Elastic constant C13, Poisson's ratio and elastic constant C12 computed for crystals that contain zinc

The following table gives calculated elastic constant C13, Poisson's ratio and elastic constant C12 for 13 crystals that contain zinc. The calculations used CHGNet 0.3.0 and were carried out with the chgnet package.

<table>
<tr><th>crystal</th><th>structure</th><th>C13 (GPa)</th><th>Poisson's ratio</th><th>C12 (GPa)</th></tr>
<tr><td>ZnSe</td><td>wurtzite</td><td>28.7</td><td>0.333</td><td>40</td></tr>
<tr><td>CaZn5</td><td>P6/mmm</td><td>52.5</td><td>0.372</td><td>44</td></tr>
<tr><td>ZnS</td><td>wurtzite</td><td>49.7</td><td>0.350</td><td>49</td></tr>
<tr><td>ZnSiP2</td><td>I-42d</td><td>46.5</td><td>0.372</td><td>50</td></tr>
<tr><td>ZnSnP2</td><td>I-42d</td><td>54.8</td><td>0.410</td><td>54</td></tr>
<tr><td>ZnGeP2</td><td>I-42d</td><td>51.7</td><td>0.426</td><td>59</td></tr>
<tr><td>ZnCu2GeS4</td><td>I-42m</td><td>63.5</td><td>0.426</td><td>62</td></tr>
<tr><td>ZnGeN2</td><td>P3m1</td><td>74.3</td><td>0.340</td><td>76</td></tr>
<tr><td>MgZn4CdO6</td><td>P3m1</td><td>81.1</td><td>0.371</td><td>87</td></tr>
<tr><td>ZnSnN2</td><td>P3m1</td><td>67.6</td><td>0.370</td><td>87</td></tr>
<tr><td>MgZn2O3</td><td>P3m1</td><td>77.1</td><td>0.377</td><td>88</td></tr>
<tr><td>ZnO</td><td>wurtzite</td><td>91.2</td><td>0.377</td><td>107</td></tr>
<tr><td>ZnSiN2</td><td>P3m1</td><td>91.5</td><td>0.356</td><td>143</td></tr>
</table>

The values of the elastic constant C12 and of the Poisson's ratio appear unrelated across these crystals. Of the crystals listed, 3 contain phosphorus. Their mean Poisson's ratio is 0.403, against 0.367 for the remainder.